The following table contains calculated maximum shift of a host atom and outward shift of the neighbours for 17 point defects in crystals that contain antimony. The calculations used PBEsol as implemented in VASP 6.6.1.

| crystal | crystal structure | defect | max. shift of a host atom (Å) | mean outward shift of neighbours (Å) |
|---|---|---|---|---|
| Al2Ga2InSb5 | R3m | Sb-on-Ga antisite (site 1 of 2), cell of 30 atoms | 0.31 | 0.267 |
| Al3Sb2As | Imm2 | Sb-on-Al antisite (next to 1 As and 3 Sb), cell of 30 atoms | 0.36 | 0.261 |
| InSbTe3 | – | Te vacancy (next to 2 In and 1 Sb), sheet, cell of 19 atoms | 0.27 | 0.147 |
| In2SbAs | P3m1 | Sb-on-As antisite, cell of 36 atoms | 0.14 | 0.132 |
| SrAg4SbAs | R3m | Ag-on-As antisite, cell of 28 atoms | 0.42 | 0.115 |
| SrHfSb2Te2 | Pmm2 | Sr-on-Te antisite (9-fold site), −0.75% biaxial strain in the (100) plane, cell of 24 atoms | 0.38 | 0.099 |
| BiSbTe2Se | – | Se-on-Sb antisite (next to 1 Se and 5 Te), sheet, cell of 20 atoms | 0.77 | 0.056 |
| K2NbSbO6 | Pmm2 | O vacancy (site 5 of 5), cell of 29 atoms | 0.23 | 0.046 |
| Ba2BiSb2 | Immm | Ba vacancy, cell of 24 atoms | 0.12 | 0.005 |
| TaNb3Sb4 | Pmm2 | Ta-on-Nb antisite (site 1 of 3), cell of 32 atoms | 0.00 | 0.001 |
| TiCoSb | R3m | Co-on-Ti antisite, −2% biaxial strain in the (111) plane, cell of 24 atoms | 0.03 | -0.012 |
| Al3In2Sb3As2 | Cm | As-on-In antisite (next to 4 Sb), cell of 30 atoms | 0.14 | -0.027 |
| InSb | zinc blende | In-on-Sb antisite, cell of 32 atoms | 0.05 | -0.050 |
| BiSbTe3 | – | Sb-on-Te antisite (next to 3 Bi and 3 Sb), sheet, cell of 20 atoms | 0.16 | -0.061 |
| AlIn3SbAs3 | R3m | Al-on-Sb antisite, cell of 32 atoms | 0.19 | -0.105 |
| In3SbP2 | P3m1 | P-on-In antisite (next to 4 P), cell of 24 atoms | 0.32 | -0.216 |
| CaMn2Sb2 | P-3m1 | Ca-on-Sb antisite, −2.4% biaxial strain in the (0001) plane, cell of 30 atoms | 0.57 | -0.313 |

For these crystals, the maximum shift of a host atom and the outward shift of the neighbours appear unrelated. Of the crystals listed, the Sb-on-Ga antisite in Al2Ga2InSb5 has the largest outward shift of the neighbours (0.267 Å) and the Ca-on-Sb antisite in CaMn2Sb2 the smallest (-0.313 Å).